**Data on crystals that contain thallium: band gaps**

The band gaps of the 8 crystals that contain thallium in the following table are calculated values, obtained with PBE0 as implemented in PySCF 2.15.1. Before these calculations, all structures were relaxed with PBEsol. The mean atomic mass needs no calculation of the crystal and is obtained from the formula alone.

| crystal | structure | mean atomic mass (u) | band gap (eV) |
|---|---|---|---|
| In2TlP3 | P3m1 | 87.8 | 1.22 |
| TlCl | rock salt | 119.9 | 3.57 |
| TlCl | CsCl type | 119.9 | 3.23 |
| TlPbI2Cl | P4/mmm | 140.2 | 2.41 |
| TlBr | CsCl type | 142.1 | 2.93 |
| TlBr | rock salt | 142.1 | 3.24 |
| TlI | CsCl type | 165.6 | 2.51 |
| TlI | rock salt | 165.6 | 3.01 |

No evident connection between the band gap and the mean atomic mass emerges from these data. Among the entries, TlCl (rock salt) has the largest band gap at 3.57 eV, while In2TlP3 has the smallest, at 1.22 eV. Going down the group in the series TlCl (CsCl type) 3.23 eV, TlBr (CsCl type) 2.93 eV, TlI (CsCl type) 2.51 eV, the band gap falls at each step.